### Results for crystals of space group Fm-3m: band gap and shortest interatomic distance

For 19 crystals of space group Fm-3m, the table shows the band gap and shortest interatomic distance. These were obtained from r2SCAN calculations in the unnamed plane-wave code.

```
crystal     band gap (eV)  shortest distance (Å)
K2NaYF6               7.3                  2.150
Rb2KAsF6              5.0                  2.048
NaScTl2F6             5.0                  2.019
KRb2TlF6              4.5                  2.158
K2PtH6                4.4                  1.640
Ba2CaTeO6             4.2                  1.930
Mg2OsH6               3.8                  1.683
Cs2AgBiF6             3.2                  2.257
Mg2FeH6               2.5                  1.545
Rb2InAgF6             2.4                  2.073
Cs2AgBiBr6            1.7                  2.814
Cs3Bi                 0.8                  4.056
Ca2Si                 0.8                  3.100
Nb3Ru                 0.0                  2.785
WSe2                  0.0                  2.712
Be2Si                 0.0                  2.288
MoTe2                 0.0                  2.875
WGe2                  0.0                  2.632
CoSi2                 0.0                  2.301
```

At the top of the range in shortest interatomic distance stands Cs3Bi, with 4.056 Å. At the bottom stands Mg2FeH6, with 1.545 Å. As a tendency, the band gap is smaller in crystals whose shortest interatomic distance is larger. This does not hold for every pair. K2NaYF6 does not fit the pattern when set beside Mg2FeH6. Its shortest interatomic distance is larger (2.150 Å against 1.545 Å). Its band gap is larger (7.3 eV against 2.5 eV). If only the 3 crystals that contain hydrogen are counted, the mean shortest interatomic distance is 1.623 Å. The other crystals give a mean of 2.512 Å. For Cs2AgBiF6 and Be2Si, the shortest interatomic distance is nearly the same, 2.257 Å against 2.288 Å. The band gap differs clearly, 3.2 eV against 0.0 eV.